## Band gap, formation energy and mean nearest-neighbour distance: crystals of three elements

Each of the 17 crystals of three elements in this table has its band gap, formation energy and mean nearest-neighbour distance given, calculated with N12 in VASP.

```
crystal            band gap (eV)  formation energy (eV/atom)  mean nearest-neighbour distance (Å)
MgGeBi2 (I-42d)              0.0                      0.1996                                 2.79
Hg2SeS (I-42d)               0.0                     −0.1296                                 2.59
InNi2Cu (I4/mmm)             0.0                     −0.1562                                 2.59
AlAuTe2 (I-42d)              0.4                     −0.1881                                 2.65
InCuSe2 (P3m1)               0.0                     −0.3190                                 2.47
InCuSe2 (I-42d)              0.0                     −0.3831                                 2.47
GaAgSe2 (I-42d)              0.4                     −0.4147                                 2.47
TaMo3N4 (P-3m1)              0.0                     −0.4885                                 2.15
Pb2SO (Pmma)                 0.0                     −0.5331                                 2.68
Cd2SeS (I-42d)               0.9                     −0.5416                                 2.56
VMo3N4 (P-3m1)               0.0                     −0.5489                                 2.12
AlAgS2 (I-42d)               2.4                     −0.6591                                 2.31
TiMo3N4 (P-3m1)              0.0                     −0.6639                                 2.13
Zn2SeS (I-42d)               2.0                     −0.6997                                 2.36
BaCu3O4 (Cmmm)               0.0                     −1.0526                                 2.03
ScAuO2 (P6_3/mmc)            2.0                     −2.1585                                 2.05
MgHfO3 (R3c)                 5.5                     −3.1721                                 2.01
```

Crystals with a larger mean nearest-neighbour distance mostly have a higher formation energy too. InCuSe2 (P3m1) and Pb2SO are one counterexample. The mean nearest-neighbour distance of Pb2SO (2.68 Å) is larger than that of InCuSe2 (P3m1) (2.47 Å), but the formation energy of Pb2SO (−0.5331 eV/atom) is lower than that of InCuSe2 (P3m1) (−0.3190 eV/atom). A further exception is Zn2SeS compared with VMo3N4. By mean nearest-neighbour distance, Zn2SeS comes out ahead with 2.36 Å against 2.12 Å. Its formation energy is nonetheless lower, −0.6997 eV/atom against −0.5489 eV/atom. In Zn2SeS 2.36 Å, Cd2SeS 2.56 Å, Hg2SeS 2.59 Å, one element moves down its group and the mean nearest-neighbour distance increases step by step.